## Calculated elastic constant C44, bulk modulus and Drude plasma energy, crystals of space group P3m1

Runs in the unnamed plane-wave code with PBEsol gave the elastic constant C44, bulk modulus and Drude plasma energy of the 10 crystals of space group P3m1 listed in the table. The mean atomic mass was added from the formula and did not come from the calculations.

| crystal | mean atomic mass (u) | C44 (GPa) | bulk modulus (GPa) | Drude plasma energy (eV) |
|---|---|---|---|---|
| V2WCN2 | 54 | 270.35 | 364 | 2.072 |
| Ti2AlAg | 58 | 52.82 | 117 | 2.619 |
| NbVN2 | 43 | 31.59 | 245 | 3.242 |
| Ti2AlRu | 56 | 48.35 | 142 | 3.615 |
| Ta2VCN2 | 75 | 189.31 | 332 | 3.687 |
| TaNb2WC2 | 96 | 108.83 | 265 | 4.338 |
| AlCuIrRu | 96 | 89.31 | 225 | 4.822 |
| Al3NiPt | 67 | 82.82 | 151 | 5.339 |
| Al2CuAu | 79 | 34.98 | 118 | 6.811 |
| In2Cu2Au | 111 | 35.12 | 106 | 6.836 |

In most cases, a crystal with a higher elastic constant C44 also showed a higher bulk modulus. Ti2AlAg and NbVN2 were one exception. Although Ti2AlAg had the higher elastic constant C44 (52.82 GPa, against 31.59 GPa for NbVN2), its bulk modulus of 117 GPa was lower than the 245 GPa of NbVN2. The highest elastic constant C44 in the table was found for V2WCN2, at 270.35 GPa. The lowest elastic constant C44 was that of NbVN2, at 31.59 GPa. Mean elastic constant C44: 189.50 GPa for the 3 crystals that contain carbon, 53.57 GPa for the others.